Listed below are 8 films that contain sulfur together with their electron affinity and minimum direct gap. These values were obtained from calculations with HSE06@PBE performed in GPAW. Before these calculations, the structures were relaxed with PBEsol.

```json
[
  {"crystal": "MgPbSeS(11-20)", "crystal structure": "R3m", "film": "6.0 Å", "electron affinity (eV)": 3.4, "minimum direct gap (eV)": 1.50},
  {"crystal": "ZnS(110)", "crystal structure": "zinc blende", "film": "11.4 Å", "electron affinity (eV)": 3.3, "minimum direct gap (eV)": 3.59},
  {"crystal": "Mg2ZnS3(11-20)", "crystal structure": "P-3m1", "film": "3.6 Å", "electron affinity (eV)": 3.2, "minimum direct gap (eV)": 3.00},
  {"crystal": "ZnBeTeS(010)", "crystal structure": "Cm", "film": "5.8 Å", "electron affinity (eV)": 3.8, "minimum direct gap (eV)": 2.65},
  {"crystal": "BaZrS3(001)", "crystal structure": "Pnma", "film": "6.9 Å", "electron affinity (eV)": 3.8, "minimum direct gap (eV)": 2.81},
  {"crystal": "MgZn3S4(11-20)", "crystal structure": "P3m1", "film": "3.8 Å", "electron affinity (eV)": 2.9, "minimum direct gap (eV)": 4.36},
  {"crystal": "NaHS(100)", "crystal structure": "–", "film": "11 Å, Na at the surface", "electron affinity (eV)": 1.7, "minimum direct gap (eV)": 4.10},
  {"crystal": "Cd2TeS(110)", "crystal structure": "–", "film": "9 Å, S at the surface", "electron affinity (eV)": 4.3, "minimum direct gap (eV)": 1.69}
]
```

Of the crystals in the table, MgZn3S4(11-20) had the largest minimum direct gap, at 4.36 eV, and MgPbSeS(11-20) the smallest, at 1.50 eV. Crystals with a larger minimum direct gap generally had a smaller electron affinity. An exception to this tendency was ZnBeTeS(010): its minimum direct gap was larger than that of MgPbSeS(11-20) (2.65 eV against 1.50 eV), yet its electron affinity was larger (3.8 eV against 3.4 eV). A mean minimum direct gap of 3.40 eV was found for the 4 crystals that contain zinc, and one of 2.52 eV for the rest.